## Computed distance to the site's neighbours and change in volume per atom of point defects in crystals that contain tellurium

This table holds 13 point defects in crystals that contain tellurium. Its columns give the distance to the site's neighbours and change in volume per atom. All values came from r2SCAN+rVV10 calculations in VASP.

| crystal | crystal structure | defect | mean distance to neighbours (Å) | change in volume (%) |
|---|---|---|---|---|
| GeSnTeS | R3m | In-doped, cell of 28 atoms | 2.9368 | 0.5 |
| ScGeBiTe4 | R3m | Ga-doped, cell of 28 atoms | 3.2539 | 2.0 |
| Ga2TeSe | P-6m2 | Bi-doped, cell of 32 atoms | 2.7424 | -0.2 |
| WTe2 | P6_3/mmc | Cr-doped, cell of 24 atoms | 2.6520 | -0.6 |
| Sb2Te3 | R-3m | 8.33% Si | 2.7222 | -4.8 |
| Cd4HgTe5 | R3m | Sb-doped, cell of 30 atoms | 3.0508 | 1.6 |
| SiTe2 | CdI2 type | 11.1% Au | 2.7685 | -0.2 |
| WTeSe | P-6m2 | Mo-doped, cell of 24 atoms | 2.7030 | 0.0 |
| Ge4TeSeS2 | Pm | 25% Ga | 2.5081 | -2.8 |
| MoTeSe | P6_3mc | 12.5% Sb | 2.7678 | -1.0 |
| W4Te3Se2S3 | Pm | 25% Sb | 2.8327 | 2.7 |
| W3MoTe8 | P-6m2 | 4.17% As | 2.5247 | -1.4 |
| Mo2TeSe2S | P3m1 | Bi-doped, cell of 24 atoms | 2.8929 | 0.1 |

W4Te3Se2S3 with 25% Sb had the largest change in volume per atom in the table, 2.7 %. Sb2Te3 with 8.33% Si had the smallest, -4.8 %. Distance to the site's neighbours and change in volume per atom tended to rise together. A larger distance to the site's neighbours usually came with a larger change in volume per atom. An exception appeared with MoTeSe with 12.5% Sb. Its distance to the site's neighbours of 2.7678 Å exceeded the 2.7030 Å of Mo-doped WTeSe. Its change in volume per atom of -1.0 % was nonetheless smaller than that of Mo-doped WTeSe, which was 0.0 %. Compare Bi-doped Ga2TeSe with Sb2Te3 with 8.33% Si. Their distance to the site's neighbours values were close, 2.7424 Å and 2.7222 Å. Their change in volume per atom values, -0.2 % and -4.8 %, were clearly apart.